Below are 7 crystals of space group Imm2 that contain nitrogen. Their mean nearest-neighbour distance, formation energy, minimum direct gap and density were computed at the PBE level with CP2K.

| crystal | mean nearest-neighbour distance (Å) | formation energy (eV/atom) | minimum direct gap (eV) | density (g/cm³) |
|---|---|---|---|---|
| Si2N2O | 1.6769 | -1.578 | 4.665 | 2.7 |
| Sc4AlIn2N7 | 2.2122 | -1.141 | 1.119 | 5.5 |
| YAl3InN5 | 2.1007 | -0.855 | 1.455 | 5.5 |
| ScAlInN3 | 2.1410 | -0.805 | 1.812 | 5.7 |
| Sc4GaIn2N7 | 2.2341 | -1.001 | 1.138 | 5.8 |
| ScGaInN3 | 2.1874 | -0.501 | 1.151 | 6.5 |
| YGa3InN5 | 2.1727 | -0.224 | 0.544 | 6.9 |

Compare any two crystals in the table. In most cases, the one with the higher formation energy also has the higher density. An exception to the trend: YAl3InN5 has a higher formation energy than Sc4GaIn2N7 (-0.855 eV/atom against -1.001 eV/atom), but a lower density (5.5 g/cm³ against 5.8 g/cm³). Consider only the 3 crystals that contain gallium. Their mean formation energy comes to -0.575 eV/atom. The remaining crystals give a mean of -1.095 eV/atom. Of all the crystals, YGa3InN5 has the highest formation energy, with -0.224 eV/atom. At the other end stands Si2N2O, with -1.578 eV/atom.